Below are the minimum direct gap, ionisation energy, electron affinity and surface energy of 8 films with (111) faces. All values were calculated with PBEsol, using GPAW.

| crystal | crystal structure | film | minimum direct gap (eV) | ionisation energy (eV) | electron affinity (eV) | surface energy (J/m²) |
|---|---|---|---|---|---|---|
| Cu2O(111) | Pn-3m | 7.4 Å | 0.60 | 4.910 | 4.314 | 0.917 |
| Ag2O(111) | Pn-3m | 5.4 Å | 0.74 | 5.391 | 4.656 | 0.614 |
| Mg2Ge(111) | antifluorite | 11.0 Å | 0.78 | 3.328 | 2.868 | 0.642 |
| Rb2SnBr6(111) | Fm-3m | 12.3 Å | 1.41 | 6.315 | 4.907 | 0.058 |
| Rb2SnCl6(111) | Fm-3m | 17.5 Å | 2.58 | 6.876 | 4.298 | 0.062 |
| SnF2(111) | fluorite | 10.0 Å | 3.08 | 5.658 | 2.730 | 0.138 |
| Li2S(111) | antifluorite | 9.9 Å | 3.54 | 4.622 | 1.083 | 0.381 |
| Cs2HfCl6(111) | Fm-3m | 17.8 Å | 4.16 | 6.806 | 2.661 | 0.060 |

In most cases, a crystal whose surface energy is higher has a lower ionisation energy. Compare Rb2SnCl6(111) with Rb2SnBr6(111): the surface energy is 0.062 J/m² and 0.058 J/m², so Rb2SnCl6(111) has the higher surface energy. The ionisation energy of Rb2SnCl6(111) (6.876 eV) is nevertheless higher than that of Rb2SnBr6(111) (6.315 eV). In the table, Rb2SnCl6(111) has the highest ionisation energy, at 6.876 eV, and Mg2Ge(111) has the lowest ionisation energy, at 3.328 eV.